Below are 14 crystals of four elements. The minimum direct gap and volume per atom shown for them are r2SCAN results from VASP 6.6.1.

| crystal | structure | minimum direct gap (eV) | volume per atom (Å³) |
|---|---|---|---|
| GaInTeS2 | Imm2 | 2.220 | 29.0 |
| Al2InSb2As | Cm | 0.973 | 28.8 |
| CdPbSeS | R3m | 1.666 | 24.7 |
| Y4MgZnS8 | F-43m | 1.609 | 24.1 |
| Al4Ga3As6N | R3m | 0.282 | 21.0 |
| ZrHfN2O | I4mm | 2.526 | 17.5 |
| CdHClO | P6_3mc | 3.103 | 15.2 |
| BaTiSi3O9 | P-6c2 | 3.735 | 13.4 |
| SiGe3Sn2N8 | Pm | 1.878 | 13.3 |
| YScIn2N4 | I-4m2 | 1.696 | 12.9 |
| Ca2ZnWO6 | Fm-3m | 3.300 | 12.1 |
| Sc6GaInN8 | C2 | 1.359 | 11.4 |
| Na2NbVO6 | Fm-3m | 0.873 | 11.2 |
| YAl3B2N6 | Cm | 1.255 | 10.7 |

Does the volume per atom follow the minimum direct gap? In this table, not in any clear way. BaTiSi3O9 has the largest minimum direct gap here, 3.735 eV. Al4Ga3As6N has the smallest, 0.282 eV.